# Computed Debye temperature, Poisson's ratio, density and volume per atom of crystals of four elements

Below are the Debye temperature, Poisson's ratio, density and volume per atom of 10 crystals of four elements, all calculated with PET-OMat-S in UPET.

```
crystal     structure  elastic Debye temperature (K)  Poisson's ratio  density (g/cm³)  volume per atom (Å³)
MgZnPb2Te4         Cm                            147            0.321              6.0                  34.9
AlGaAg2Te4         Pc                            182            0.328              5.4                  31.6
MgPbTeSe          R3m                            205            0.280              6.5                  28.1
Cd2Ge2As3P         C2                            263            0.278              5.1                  25.5
PdPtSiGe         P2_1                            261            0.314             10.1                  16.5
ZrTi2TaSi8       C222                            576            0.208              5.5                  15.0
CoPt2RuSi4         Pm                            406            0.303              9.8                  14.1
Al5NiCuRu3         Pm                            517            0.261              7.0                  13.2
CoNiPtRu         Pmmm                            393            0.289             13.3                  12.9
YAl3Ga2N6          Cm                            604            0.289              4.5                  12.2
```

YAl3Ga2N6 has the highest Debye temperature in the table, at 604 K, and MgZnPb2Te4 the lowest, at 147 K. Broadly speaking, a crystal with a higher Debye temperature has a smaller volume per atom, but the pattern is not strict.

ZrTi2TaSi8 doesn't follow this. Its Debye temperature is higher than that of CoNiPtRu (576 K against 393 K), yet its volume per atom, 15.0 Å³, is larger than the 12.9 Å³ of CoNiPtRu. A mean Debye temperature of 178 K holds for the 3 crystals that contain tellurium, compared with 431 K for the others.